## Calculated gap between filled and empty levels and outward shift of the neighbours for point defects in crystals that contain hafnium

The table lists gap between filled and empty levels and outward shift of the neighbours for 14 point defects in crystals that contain hafnium. All values were calculated at the PBE level with VASP.

<table>
<tr><th>crystal</th><th>crystal structure</th><th>defect</th><th>gap between filled and empty levels (eV)</th><th>mean outward shift of neighbours (Å)</th></tr>
<tr><td>ZrHf2TiO8</td><td>C2/m</td><td>Ti-on-Hf antisite, cell of 36 atoms</td><td>2.500</td><td>−0.07</td></tr>
<tr><td>HfSnO4</td><td>Cmmm</td><td>O vacancy (next to 1 Hf and 2 Sn), cell of 23 atoms</td><td>0.905</td><td>−0.05</td></tr>
<tr><td>HfGeSn2O8</td><td>Imm2</td><td>Hf-on-Sn antisite (site 1 of 2), cell of 36 atoms</td><td>1.692</td><td>−0.01</td></tr>
<tr><td>HfO2</td><td>Pca2_1</td><td>O vacancy (4-fold site), cell of 23 atoms</td><td>1.379</td><td>−0.01</td></tr>
<tr><td>HfSn3O8</td><td>P2/m</td><td>Hf-on-Sn antisite (site 2 of 2), cell of 24 atoms</td><td>1.888</td><td>0.00</td></tr>
<tr><td>SrHfSb2Te2</td><td>P4mm</td><td>Te-on-Sb antisite, cell of 24 atoms</td><td>0.000</td><td>0.04</td></tr>
<tr><td>Hf2TiSiO8</td><td>Cmm2</td><td>O vacancy (site 3 of 4), cell of 23 atoms</td><td>0.060</td><td>0.06</td></tr>
<tr><td>HfSn3S8</td><td>R-3m</td><td>S vacancy (next to 3 Sn), cell of 23 atoms</td><td>0.425</td><td>0.06</td></tr>
<tr><td>Hf3SnO8</td><td>P-43m</td><td>O vacancy (3-fold site), cell of 23 atoms</td><td>2.316</td><td>0.09</td></tr>
<tr><td>KLiHfN2</td><td>P-4m2</td><td>Li vacancy, cell of 29 atoms</td><td>0.000</td><td>0.10</td></tr>
<tr><td>Li2HfWO6</td><td>R3</td><td>Hf vacancy, cell of 39 atoms</td><td>0.000</td><td>0.21</td></tr>
<tr><td>MgHfTa2O8</td><td>P2</td><td>Ta vacancy (site 1 of 2), cell of 23 atoms</td><td>0.000</td><td>0.22</td></tr>
<tr><td>Hf2TiVO8</td><td>P2/m</td><td>O vacancy (next to 1 Hf and 2 V), cell of 23 atoms</td><td>0.000</td><td>0.25</td></tr>
<tr><td>ZrHf3O8</td><td>Amm2</td><td>Hf vacancy (site 2 of 2), cell of 23 atoms</td><td>0.000</td><td>0.26</td></tr>
</table>

A larger gap between filled and empty levels mostly goes with a smaller outward shift of the neighbours. The tendency does not hold for the O vacancy in Hf3SnO8 compared with the O vacancy in HfSnO4. Although the O vacancy in Hf3SnO8 has the larger gap between filled and empty levels (2.316 eV, against 0.905 eV for the O vacancy in HfSnO4), its outward shift of the neighbours of 0.09 Å is larger than the −0.05 Å of the O vacancy in HfSnO4. The 5 crystals that contain tin have a mean outward shift of the neighbours of 0.02 Å. For the others, the mean is 0.12 Å. Outward shift of the neighbours ranges from −0.07 Å for the Ti-on-Hf antisite in ZrHf2TiO8 to 0.26 Å for the Hf vacancy in ZrHf3O8.